## Crystals that contain indium, elastic constant C44, density and elastic constant C13

The table lists elastic constant C44, density and elastic constant C13 for 8 crystals that contain indium, all computed with MACE-MPA-0 in MACE.

| crystal | structure | C44 (GPa) | density (g/cm³) | C13 (GPa) |
|---|---|---|---|---|
| Mn6InGeC2 | P4/mmm | 70 | 7.447 | 73.82 |
| Ti4In2SiO | P-3m1 | 66 | 5.982 | 111.39 |
| AlGaIn2O4 | P-3m1 | 36 | 6.246 | 35.34 |
| In4Ni3Pt | R3 | 33 | 10.302 | 92.62 |
| In5B2Sb7 | R3m | 15 | 5.536 | 32.75 |
| Mg14InSb | P-6m2 | 14 | 2.611 | 28.07 |
| LiInAsCl | R3m | 11 | 3.607 | 10.06 |
| In2CO | R-3m | 8 | 7.570 | 82.60 |

Where the density is higher, the elastic constant C13 is mostly higher as well. Mn6InGeC2 breaks the pattern relative to Ti4In2SiO, with a higher density (7.447 g/cm³ vs 5.982 g/cm³) but a lower elastic constant C13 (73.82 GPa vs 111.39 GPa).